Values of band gaps calculated for crystals of space group C2/m that contain oxygen

We calculated the band gaps of 9 crystals of space group C2/m that contain oxygen with PBEsol+D3(BJ) in GPAW 26.7.0 and list the results below. Structural relaxation preceded these calculations and used PBEsol. The mean atomic mass is not a calculated result but follows directly from the chemical formula.

| crystal | mean atomic mass (u) | band gap (eV) |
|---|---|---|
| SiGeO4 | 27.5 | 3.557 |
| Si3SnO8 | 27.6 | 3.341 |
| AlGaO3 | 28.9 | 3.304 |
| ZnSiO3 | 28.3 | 2.825 |
| Ga2O3 | 37.5 | 2.215 |
| MgZnO2 | 30.4 | 2.142 |
| In2Ge2O7 | 44.3 | 2.004 |
| Cd2As2O7 | 44.2 | 1.571 |
| KHgO | 85.2 | 0.925 |

The smallest band gap, 0.925 eV, belongs to KHgO, and the largest, 3.557 eV, to SiGeO4. Ordered by mean atomic mass, the crystals fall roughly into the reverse order of band gap. One departure from this trend concerns AlGaO3 and ZnSiO3. Although the mean atomic mass of AlGaO3 is higher (28.9 u versus 28.3 u), its band gap is larger (3.304 eV versus 2.825 eV). The 3 crystals that contain silicon have a mean band gap of 3.241 eV, the others one of 2.027 eV.